Minimum direct gap, Poisson's ratio and minimum optical phonon frequency of crystals that contain tellurium

For each of 6 crystals that contain tellurium, the minimum direct gap, Poisson's ratio and minimum optical phonon frequency were calculated with PBE+D3(BJ), using CP2K, and are entered in the table.

```
crystal           minimum direct gap (eV)  Poisson's ratio  min. optical phonon at Γ (cm⁻¹)
Cd4Te3Se (P-43m)                    0.585            0.368                             21.9
ZnTe (wurtzite)                     1.233            0.305                             39.9
Cd4TeSeS2 (Pm)                      0.262            0.378                             25.0
Ga2TeSe (P-3m1)                     0.458            0.231                             60.6
LaAlTe3 (P3m1)                      0.384            0.296                             30.1
LaInTe3 (P3m1)                      0.551            0.346                             19.1
```

Where the Poisson's ratio is higher, the minimum optical phonon frequency tends to be lower. Against the trend, Cd4TeSeS2 has a minimum optical phonon frequency of 25.0 cm⁻¹, higher than the 19.1 cm⁻¹ of LaInTe3, even though its Poisson's ratio of 0.378 is higher than the 0.346 of LaInTe3.